Computed mean nearest-neighbour distance, density and formation energy for a set of crystals that contain zinc

The table below gives the mean nearest-neighbour distance, density and formation energy of 7 crystals that contain zinc, as calculated with LDA in ABINIT. The mean atomic mass given in the table is determined by the composition alone and does not derive from the calculations.

<table>
<tr><th>crystal</th><th>structure</th><th>mean nearest-neighbour distance (Å)</th><th>density (g/cm³)</th><th>formation energy (eV/atom)</th><th>mean atomic mass (u)</th></tr>
<tr><td>Mg3ZnS4</td><td>P3m1</td><td>2.370</td><td>2.63</td><td>-1.347</td><td>33</td></tr>
<tr><td>Mg3ZnSe4</td><td>P3m1</td><td>2.489</td><td>3.87</td><td>-1.081</td><td>57</td></tr>
<tr><td>CaZnSi2O6</td><td>C2/c</td><td>1.715</td><td>4.04</td><td>-3.005</td><td>26</td></tr>
<tr><td>MgZnSe2</td><td>P3m1</td><td>2.444</td><td>4.39</td><td>-0.929</td><td>62</td></tr>
<tr><td>Mg3ZnO4</td><td>Pm-3m</td><td>2.087</td><td>4.62</td><td>-2.703</td><td>25</td></tr>
<tr><td>Li2ZnGe</td><td>F-43m</td><td>2.587</td><td>4.73</td><td>-0.381</td><td>38</td></tr>
<tr><td>ZnAgSb</td><td>half-Heusler</td><td>2.719</td><td>7.91</td><td>0.091</td><td>98</td></tr>
</table>

- As a rule, the formation energy and the mean nearest-neighbour distance rise together in this table, although individual crystals may depart from this.
- The tendency does not hold for MgZnSe2 and Mg3ZnSe4. With a formation energy of -0.929 eV/atom, MgZnSe2 lies above Mg3ZnSe4 at -1.081 eV/atom, yet the mean nearest-neighbour distance of MgZnSe2 is smaller, with 2.444 Å against 2.489 Å.
- At the upper end of the range in mean nearest-neighbour distance stands ZnAgSb, with 2.719 Å. At the lower end stands CaZnSi2O6, with 1.715 Å.